We ran PET-OMat-S calculations in UPET for 6 crystals that contain thorium, and the table shows the resulting volume per atom, density, maximum zone-centre phonon frequency without LO shift and formation energy.

```
crystal	volume per atom (Å³)	density (g/cm³)	max. phonon at Γ, no LO shift (cm⁻¹)	formation energy (eV/atom)
ThRu2Si2	17.4	9.358	379	-0.9290
ThFe2Si2	15.7	8.466	411	-0.7074
ThRu2Ge2	18.5	10.399	279	-0.6740
ThMn2Si2	16.6	7.962	374	-0.6440
ThRu2Sn2	21.9	10.205	252	-0.2701
ThRu2Pb2	23.2	12.124	218	0.2115
```

Crystals with a higher maximum zone-centre phonon frequency without LO shift tend to have a smaller volume per atom, though not in every case. One exception is ThRu2Si2. Its maximum zone-centre phonon frequency without LO shift is higher than that of ThMn2Si2 (379 cm⁻¹ against 374 cm⁻¹), yet its volume per atom is larger (17.4 Å³ against 16.6 Å³). Among the crystals in the table, ThFe2Si2 has the highest maximum zone-centre phonon frequency without LO shift at 411 cm⁻¹, and ThRu2Pb2 has the lowest at 218 cm⁻¹.